This brief covers 7 crystals that contain iron. Their net spin moment per atom and density of states near the Fermi level, as listed in the table, were calculated with AM05 in SIESTA. The crystal structures had been relaxed beforehand with PBE. The mean atomic mass is not a calculated result but follows directly from the chemical formula.

| crystal | mean atomic mass (u) | net moment per atom (μB) | DOS within 0.2 eV of the Fermi level (states/eV per atom) |
|---|---|---|---|
| TiFeB2 (Pmn2_1) | 31 | 0.291 | 0.6 |
| CaFe2PbO6 (P4/mmm) | 45 | 0.723 | 0.2 |
| La2CrFeO6 (R-3) | 48 | 0.746 | 0.7 |
| BaFe2PbO6 (P4/mmm) | 55 | 0.733 | 0.2 |
| MnFeNi5Pd (Amm2) | 64 | 1.215 | 0.7 |
| Fe2Co3Ag3 (P4mm) | 77 | 1.333 | 0.8 |
| CrFeTe2 (Imm2) | 91 | 1.573 | 0.9 |

Crystals with a higher mean atomic mass tend to have a larger net spin moment per atom as well. The tendency does not hold for BaFe2PbO6 compared with La2CrFeO6. Although the mean atomic mass of BaFe2PbO6 is higher, 55 u as opposed to 48 u, its net spin moment per atom of 0.733 μB is smaller than the 0.746 μB of La2CrFeO6. In terms of net spin moment per atom, CrFeTe2 (1.573 μB) and TiFeB2 (0.291 μB) mark the two ends of the range.